Lattice parameter b, density and lattice parameter a of crystals of space group Imma that contain copper

We calculate the lattice parameter b, density and lattice parameter a of 6 crystals of space group Imma that contain copper with PET-OMat-S, using UPET 0.3.1, and collect the results in the table below.

```
crystal	b (Å)	density (g/cm³)	a (Å)
TaCoCu	4.8660	12.735	4.743
CoCu	7.0238	8.969	5.057
TiCoCu	4.8351	7.330	4.719
AlCoCu	4.7628	6.541	4.640
CrCuSnS4	7.3175	4.487	7.174
Al2CuO4	5.6830	4.451	5.593
```

The lattice parameter a mostly increases along with the lattice parameter b: a larger lattice parameter b usually comes with a larger lattice parameter a. The tendency does not hold for CoCu and Al2CuO4. With a lattice parameter b of 7.0238 Å, CoCu exceeds Al2CuO4 (5.6830 Å) in this respect, but its lattice parameter a of 5.057 Å is smaller than that of Al2CuO4, which is 5.593 Å. With 7.174 Å, CrCuSnS4 tops the table in lattice parameter a, and AlCoCu comes last with 4.640 Å.